Survey of crystals of space group P-4m2 that contain tungsten: density, volume per atom and lattice parameter c

Calculations with PET-MAD-S 1.6 in UPET give the density, volume per atom and lattice parameter c of the 7 crystals of space group P-4m2 that contain tungsten listed below.

| crystal | density (g/cm³) | volume per atom (Å³) | c (Å) |
|---|---|---|---|
| HfWSi4Sn2O16 | 6.3 | 10.6 | 5.966 |
| WSiC2 | 8.4 | 11.6 | 4.894 |
| ReW7 | 19.1 | 16.0 | 5.029 |
| W7Mo | 17.8 | 16.1 | 5.029 |
| TiW7 | 17.1 | 16.2 | 5.028 |
| TaW7 | 18.6 | 16.4 | 5.091 |
| NbW7 | 17.4 | 16.4 | 5.091 |

For these crystals, the lattice parameter c and the volume per atom appear unrelated. Of all entries, HfWSi4Sn2O16 shows the largest lattice parameter c and WSiC2 the smallest lattice parameter c.